The table holds calculated band gaps of 8 crystals that contain oxygen. Method: LDA. Program: Quantum ESPRESSO. Before these calculations, the structures had been relaxed with PBE. The mean atomic mass is not a calculated result. It follows from the formula.

| crystal | structure | band gap (eV) | mean atomic mass (u) |
|---|---|---|---|
| TiSiO4 | P321 | 3.5 | 23.3 |
| MgBeO2 | P3m1 | 4.4 | 16.3 |
| HfNbIr2O8 | C2/m | 0.0 | 65.3 |
| Cu2O | Pn-3m | 0.5 | 47.7 |
| Ti3NbO8 | P2/m | 0.0 | 30.4 |
| MnO2 | Pnma | 0.4 | 29.0 |
| Al2O3 | Ia-3 | 5.1 | 20.4 |
| SrCuSO | Pmmm | 0.0 | 49.8 |

Crystals with a larger band gap mostly have a lower mean atomic mass. Cu2O does not follow this. Its band gap is larger than that of Ti3NbO8, 0.5 eV against 0.0 eV. Yet its mean atomic mass is higher: 47.7 u against 30.4 u.